Lattice parameter b, Young's modulus, Debye temperature and maximum zone-centre phonon frequency without LO shift of selected crystals of space group Pm that contain boron

We report the lattice parameter b, Young's modulus, Debye temperature and maximum zone-centre phonon frequency without LO shift of 15 crystals of space group Pm that contain boron. All values were obtained from MACE-MPA-0 calculations performed with MACE 0.3.16.

\begin{tabular}{lrrrr}
\hline
crystal & b (Å) & Young's modulus (GPa) & elastic Debye temperature (K) & max. phonon at Γ, no LO shift (cm⁻¹) \\
\hline
Ga2B2Sb3As & 3.925 & 86.41 & 288.5 & 443.03 \\
InBAsP & 3.596 & 61.21 & 266.3 & 438.14 \\
Co2NiPtB4 & 3.161 & 190.12 & 430.2 & 649.27 \\
NdFe3B4 & 3.081 & 212.83 & 527.6 & 701.72 \\
FeCo2NiB4 & 3.025 & 316.78 & 683.8 & 670.63 \\
FeCoNi2B4 & 3.015 & 293.46 & 657.0 & 718.58 \\
Al2B2PN3 & 3.013 & 183.96 & 738.3 & 683.36 \\
CrCo2NiB4 & 2.996 & 315.56 & 688.9 & 699.72 \\
MnCo2NiB4 & 2.988 & 317.53 & 690.8 & 709.07 \\
Fe5CoNi2B8 & 2.969 & 329.06 & 706.7 & 691.53 \\
TiFe3B4 & 2.962 & 345.18 & 758.6 & 727.20 \\
Fe3CoB4 & 2.960 & 392.82 & 780.4 & 714.84 \\
MnFe3B4 & 2.919 & 391.05 & 794.5 & 693.18 \\
GaB2AsN4 & 2.837 & 187.99 & 598.2 & 855.63 \\
GaInB2N4 & 2.736 & 140.48 & 489.8 & 1065.06 \\
\hline
\end{tabular}

Among the crystals considered, Fe3CoB4 has the highest Young's modulus (392.82 GPa), while InBAsP has the lowest (61.21 GPa). The Young's modulus generally follows the Debye temperature, being higher in crystals whose Debye temperature is higher. This tendency is not without exceptions. Although Al2B2PN3 has the higher Debye temperature (738.3 K against 683.8 K for FeCo2NiB4), its Young's modulus of 183.96 GPa is lower than that of FeCo2NiB4, 316.78 GPa. Crystals that contain arsenic, 3 in number, show a mean Young's modulus of 111.87 GPa, whereas the others show a mean of 285.74 GPa.